The data set covers 12 crystals that contain cadmium. For each of them the table gives the Fermi velocity and density, calculated with PBEsol in Quantum ESPRESSO.

```
crystal,mean Fermi velocity (×10⁵ m/s),density (g/cm³)
CrCdFeCo (F-43m),1.398,8.504
CdCoB2 (Amm2),2.974,7.500
YCd (CsCl type),3.053,6.685
CdSiAs2 (R3m),3.861,4.902
Cd2AsCl (P-6m2),4.180,5.935
CdHgTeS (P4/mmm),7.233,8.218
CdPd (WC type),7.774,10.871
CdPtTeSe (P4/mmm),8.902,9.851
LiCdH2 (P4/mmm),9.069,4.386
ZnCd2Pt (P4/mmm),9.690,11.761
LiCd (R-3m),9.767,5.306
Mg2CdAu (Heusler),12.855,8.034
```

I find the highest density for ZnCd2Pt (11.761 g/cm³) and the lowest density for LiCdH2 (4.386 g/cm³). The Fermi velocity and the density appear unrelated in this set of crystals. Although CdPtTeSe (8.902 ×10⁵ m/s) and LiCdH2 (9.069 ×10⁵ m/s) are close in Fermi velocity, their density differs clearly, with 9.851 g/cm³ for CdPtTeSe against 4.386 g/cm³ for LiCdH2.